We calculated electron affinity and minimum direct gap for 14 films that contain silicon. The runs used HSE06@PBE in GPAW. Results are in the table. The crystal structures were relaxed beforehand with PBE.

| crystal | crystal structure | film | electron affinity (eV) | minimum direct gap (eV) |
|---|---|---|---|---|
| MgSiO3(001) | – | 7 Å, O at the surface | 3.0 | 5.04 |
| SiGeN2O(001) | P2_1 | 9.7 Å | 3.5 | 4.23 |
| ZrSiO4(001) | I4_1/a | 8.0 Å | 2.6 | 6.17 |
| SiGe(010) | Pmm2 | 5.9 Å, H-capped | 2.9 | 2.25 |
| Si5PbC6(10-10) | P31m | 14.4 Å | 4.0 | 2.78 |
| SiO2(100) | Pna2_1 | 5.1 Å | 2.3 | 7.47 |
| LiSiNO(100) | Pca2_1 | 7.9 Å | 2.0 | 4.93 |
| SiSnC2(11-20) | P3m1 | 8.4 Å | 4.3 | 1.01 |
| SiC(110) | zinc blende | 4.6 Å, H-capped | 2.2 | 3.88 |
| Si2Sn(010) | Imm2 | 6.2 Å, H-capped | 3.5 | 1.71 |
| SiPbC2(11-20) | P3m1 | 6.8 Å | 4.4 | 0.83 |
| ZnSiN2(11-20) | P3m1 | 4.6 Å | 4.1 | 2.49 |
| CdSiAs2(110) | I-42d | 4.2 Å | 4.1 | 1.64 |
| Si3Sn(11-20) | R3m | 6.1 Å, H-capped | 3.1 | 2.07 |

SiPbC2(11-20) has the largest electron affinity in the table, at 4.4 eV. LiSiNO(100) has the smallest, at 2.0 eV. The trend is negative. Crystals whose electron affinity is larger usually show a smaller minimum direct gap. SiGeN2O(001) and SiGe(010) do not fit. With 3.5 eV against 2.9 eV, SiGeN2O(001) has the larger electron affinity. Its minimum direct gap, 4.23 eV, is nonetheless larger than that of SiGe(010), 2.25 eV. The same kind of exception occurs for MgSiO3(001) and SiC(110). MgSiO3(001) has the larger electron affinity, 3.0 eV compared with 2.2 eV. Its minimum direct gap, however, is larger, 5.04 eV compared with 3.88 eV. Grouped by whether they contain oxygen: mean electron affinity is 2.7 eV for the 5 that do and 3.6 eV for those that do not.